We report density and volume per atom of 7 crystals that contain lithium, all computed with PBEsol using GPAW.

<table>
<tr><th>crystal</th><th>structure</th><th>density (g/cm³)</th><th>volume per atom (Å³)</th></tr>
<tr><td>LiAg</td><td>R-3m</td><td>6.02</td><td>15.84</td></tr>
<tr><td>Li4GaIn2As</td><td>C2/m</td><td>4.84</td><td>17.23</td></tr>
<tr><td>Li2ScAg2</td><td>C2/m</td><td>5.46</td><td>16.70</td></tr>
<tr><td>RbNaLi2Cl6</td><td>Pmm2</td><td>2.41</td><td>23.12</td></tr>
<tr><td>Li7NbAs4</td><td>C2/c</td><td>3.31</td><td>18.44</td></tr>
<tr><td>NaLiFe2P2</td><td>P4mm</td><td>3.81</td><td>14.80</td></tr>
<tr><td>Li3AgCl4</td><td>R-3m</td><td>3.22</td><td>17.42</td></tr>
</table>

A larger volume per atom tends to go with a lower density. Compared with NaLiFe2P2, Li2ScAg2 has a larger volume per atom, 16.70 Å³ against 14.80 Å³, but a higher density, 5.46 g/cm³ against 3.81 g/cm³. Li2ScAg2 has more volume per atom than NaLiFe2P2, yet a higher density. The reason is its mean atomic mass of 55 u, compared with 34 u. Li4GaIn2As and Li3AgCl4 match closely in volume per atom, at 17.23 Å³ and 17.42 Å³, yet their densities are 4.84 g/cm³ and 3.22 g/cm³. Extremes of volume per atom: RbNaLi2Cl6 at 23.12 Å³ and NaLiFe2P2 at 14.80 Å³.